The table lists the elastic constant C12 and maximum zone-centre phonon frequency without LO shift of 12 crystals of space group P3m1, calculated with PET-OMAD-S in UPET 0.3.1.

```
crystal	C12 (GPa)	max. phonon at Γ, no LO shift (cm⁻¹)
CdPbSe2	28.79	177.7
Ge4SnPb	33.40	247.6
Zn3HgTe2S2	38.83	303.4
Be3Cd3Se2S4	43.99	613.7
Cu4SeS3	79.67	331.8
Sc3GaIn4N8	115.69	641.8
HfWCN	141.52	722.6
TiNb2CN2	156.37	670.6
Al2GaBN4	194.31	1099.0
NbVN2	205.16	652.2
AlWCO	254.64	820.8
ScBN2	1089.28	1040.7
```

With 1099.0 cm⁻¹, Al2GaBN4 has the highest maximum zone-centre phonon frequency without LO shift in the table, while CdPbSe2 has the lowest, 177.7 cm⁻¹. There is a tendency for the elastic constant C12 to be higher in crystals whose maximum zone-centre phonon frequency without LO shift is higher.

HfWCN has a higher maximum zone-centre phonon frequency without LO shift than NbVN2 (722.6 cm⁻¹ against 652.2 cm⁻¹), but its elastic constant C12 is lower (141.52 GPa against 205.16 GPa). For the 6 crystals that contain nitrogen, the mean maximum zone-centre phonon frequency without LO shift is 804.5 cm⁻¹. The rest have a mean of 415.8 cm⁻¹.